Worked example: band gap, effective electron mass and formation energy of crystals of space group Fmm2 that contain oxygen

Using PBEsol as implemented in VASP, the band gap, effective electron mass and formation energy were calculated for 14 crystals of space group Fmm2 that contain oxygen. The results are shown below. The mean atomic mass is taken from the formula, not computed in the calculations.

```
crystal        band gap (eV)  mean atomic mass (u)  electron mass (mₑ)  formation energy (eV/atom)
Si3CO8                  5.42                    19                0.62                     -2.3214
ZrSi3O8                 4.93                    25                0.74                     -2.9506
HfSi3O8                 4.92                    33                0.66                     -2.9784
Si3GeO8                 4.77                    24                0.62                     -2.5519
Hf2SiGeO8               4.35                    49                0.73                     -2.7590
Hf3SnO8                 3.64                    65                0.68                     -3.1477
Sr2Ca2Al6O13            3.56                    27                0.45                     -3.0836
HfSi2SnO8               3.47                    40                1.12                     -2.5526
Y3GeN3O2                2.27                    46                0.66                     -1.9951
Ba3Ti2O7                2.13                    52                0.84                     -3.1912
La3GeN3O2               1.94                    63                0.81                     -1.9315
Zr2HfSnSe2O6            1.27                    61                0.38                     -2.4931
Ca12BiSb3P2O3           0.95                    55                0.23                     -1.6735
Ca12Bi2Sb3PO3           0.84                    64                0.22                     -1.6499
```

If we order the crystals by mean atomic mass, the band gap mostly falls along the list. Check Hf3SnO8 and Ba3Ti2O7 for yourself. Hf3SnO8 has the higher mean atomic mass (65 u, against 52 u for Ba3Ti2O7), yet its band gap (3.64 eV) is larger than that of Ba3Ti2O7 (2.13 eV).

Of the crystals in the table, 6 contain silicon. Their mean band gap is 4.64 eV, compared with 2.08 eV for all the others. With mean atomic masses of 65 u and 64 u, Hf3SnO8 and Ca12Bi2Sb3PO3 are close in mean atomic mass, but their band gaps (3.64 eV and 0.84 eV) are not.

As a rule, PBEsol underestimates band gaps compared with measurement.